Here you'll find 6 crystals that contain tellurium. For each, the Young's modulus, volume per atom and Poisson's ratio were calculated with BLYP+D3(BJ) in SIESTA 5.4.2.

\begin{tabular}{lrrrr}
\hline
crystal & structure & Young's modulus (GPa) & volume per atom (Å³) & Poisson's ratio \\
\hline
Zn3TeSeS & Imm2 & 61.3 & 23.76 & 0.32 \\
ZnTe & P6\_222 & 83.6 & 25.16 & 0.28 \\
MgTe & rock salt & 99.1 & 25.25 & 0.20 \\
Mg3TeSeS & Imm2 & 39.1 & 26.50 & 0.37 \\
HgTe & P3\_221 & 59.6 & 28.67 & 0.21 \\
Mg2ZnCdTe4 & P3m1 & 34.4 & 32.17 & 0.37 \\
\hline
\end{tabular}

Among these, Mg2ZnCdTe4 has the largest volume per atom (32.17 Å³) and Zn3TeSeS has the smallest volume per atom (23.76 Å³). The volume per atom and the Young's modulus mostly move in opposite directions, so a larger volume per atom usually means a lower Young's modulus. Not every pair fits. The volume per atom of MgTe is larger than that of Zn3TeSeS (25.25 Å³ against 23.76 Å³), and still the Young's modulus of MgTe is higher (99.1 GPa against 61.3 GPa).